## Calculated minimum optical phonon frequency and bulk modulus for crystals of space group I-4m2 that contain phosphorus

The table below lists the minimum optical phonon frequency and bulk modulus of 16 crystals of space group I-4m2 that contain phosphorus, all calculated with MACE-MPA-0 in MACE 0.3.16.

| crystal | min. optical phonon at Γ (cm⁻¹) | bulk modulus (GPa) |
|---|---|---|
| AlIn2Sb2P | 57 | 51.45 |
| Al5SbAs2P2 | 67 | 80.67 |
| In2BAsP2 | 40 | 69.05 |
| CaCoNiP2 | 131 | 98.78 |
| Al3As2P | 101 | 87.87 |
| LuCoCuP2 | 99 | 148.10 |
| Al4GaAs3P2 | 75 | 85.83 |
| In3Sb2P | 43 | 47.06 |
| In5As2P3 | 48 | 62.70 |
| BaNiCuP2 | 78 | 71.63 |
| In5AsP4 | 50 | 65.69 |
| Al3Ga4As6P | 48 | 74.24 |
| AlGa4As4P | 61 | 72.36 |
| YCoCuP2 | 78 | 100.06 |
| CaLiNiP2 | 129 | 80.76 |
| AlGa2AsP2 | 83 | 82.13 |

Crystals with a higher minimum optical phonon frequency mostly have a higher bulk modulus as well. CaLiNiP2 and YCoCuP2 go against this. Although CaLiNiP2 has the higher minimum optical phonon frequency of the two, 129 cm⁻¹ against 78 cm⁻¹, its bulk modulus is lower, 80.76 GPa against 100.06 GPa. Likewise, AlIn2Sb2P has a higher minimum optical phonon frequency than In2BAsP2 (57 cm⁻¹ and 40 cm⁻¹, respectively), while its bulk modulus is lower (51.45 GPa against 69.05 GPa). Taking only the 3 crystals that contain nickel, we get a mean minimum optical phonon frequency of 113 cm⁻¹. The other crystals give 65 cm⁻¹. The highest minimum optical phonon frequency belongs to CaCoNiP2 (131 cm⁻¹). The lowest minimum optical phonon frequency belongs to In2BAsP2 (40 cm⁻¹).